For 13 crystals of space group Fm-3m, the following table gives the band gaps as calculated with G0W0@PBEsol in VASP 6.6.1. All calculations start from crystal structures relaxed with r2SCAN. The mean atomic mass is included for reference and follows from the formula alone.

```
crystal    mean atomic mass (u)  band gap (eV)
NaPF6                      21.0         12.620
Na3GaF6                    25.3          9.744
Na3YF6                     27.2          9.066
Na3InF6                    29.8          8.703
K2SnCl6                    45.5          4.924
Ba2HfTiO6                  59.7          4.074
Ba2ZrTiO6                  51.0          3.978
Ba2TiSiO6                  44.7          3.935
K2PtBr6                    83.6          2.883
ZrTiSn2O6                  47.3          2.139
Cs3Sb                     130.1          1.260
Cs3As                     118.4          1.205
Cs3Bi                     151.9          0.757
```

The band gap and the mean atomic mass mostly pull in opposite directions here: a larger band gap usually comes with a lower mean atomic mass. Not every crystal fits, though. Ba2HfTiO6 has a larger band gap than Ba2TiSiO6 (4.074 eV against 3.935 eV), yet a higher mean atomic mass (59.7 u against 44.7 u).

Not all of these crystals are known to be makeable. Calculations like these cannot show that, and some of the crystals exist only on paper.